### Calculated minimum direct gap and effective hole mass of crystals that contain oxygen

We report here the minimum direct gap and effective hole mass of 15 crystals that contain oxygen. Each value comes from a PBE calculation run in SIESTA 5.4.2. Before these calculations, all structures were relaxed with PBEsol.

```json
[
  {"crystal": "AlHO2", "structure": "Pa-3", "minimum direct gap (eV)": 5.476, "hole mass (mₑ)": 1.091},
  {"crystal": "LaAl2BO6", "structure": "R32", "minimum direct gap (eV)": 3.065, "hole mass (mₑ)": 1.605},
  {"crystal": "MgTa2O6", "structure": "P4_2/mnm", "minimum direct gap (eV)": 2.918, "hole mass (mₑ)": 1.856},
  {"crystal": "Ga2O3", "structure": "R-3c", "minimum direct gap (eV)": 2.907, "hole mass (mₑ)": 1.391},
  {"crystal": "SrHfAl2O6", "structure": "P4/mmm", "minimum direct gap (eV)": 2.828, "hole mass (mₑ)": 0.828},
  {"crystal": "HfTi3O8", "structure": "Cm", "minimum direct gap (eV)": 2.618, "hole mass (mₑ)": 1.387},
  {"crystal": "RbLiTaNbO6", "structure": "R3m", "minimum direct gap (eV)": 2.524, "hole mass (mₑ)": 1.528},
  {"crystal": "HfTi3O8", "structure": "C2/m", "minimum direct gap (eV)": 1.933, "hole mass (mₑ)": 2.434},
  {"crystal": "TaNbO5", "structure": "Pmc2_1", "minimum direct gap (eV)": 1.787, "hole mass (mₑ)": 1.749},
  {"crystal": "HfTiPb2O6", "structure": "P4/mmm", "minimum direct gap (eV)": 1.670, "hole mass (mₑ)": 0.434},
  {"crystal": "TaNbAg2O6", "structure": "R-3", "minimum direct gap (eV)": 1.504, "hole mass (mₑ)": 1.804},
  {"crystal": "TiMnO3", "structure": "R-3", "minimum direct gap (eV)": 1.386, "hole mass (mₑ)": 2.477},
  {"crystal": "HfTiPb2O6", "structure": "P2_1/c", "minimum direct gap (eV)": 1.379, "hole mass (mₑ)": 0.612},
  {"crystal": "InGaZnO4", "structure": "R3m", "minimum direct gap (eV)": 1.352, "hole mass (mₑ)": 1.109},
  {"crystal": "NbAlPb2O6", "structure": "P4/mmm", "minimum direct gap (eV)": 0.776, "hole mass (mₑ)": 0.452}
]
```

Of all entries, NbAlPb2O6 shows the smallest minimum direct gap, 0.776 eV, and AlHO2 the largest, 5.476 eV. No clear connection between the effective hole mass and the minimum direct gap can be seen in these data. Although AlHO2 and InGaZnO4 are very close in effective hole mass, at 1.091 mₑ and 1.109 mₑ, their values of the minimum direct gap, 5.476 eV and 1.352 eV, are clearly apart. Averaged over the 3 crystals that contain lead, the minimum direct gap is 1.275 eV. For the remaining crystals the average is 2.525 eV.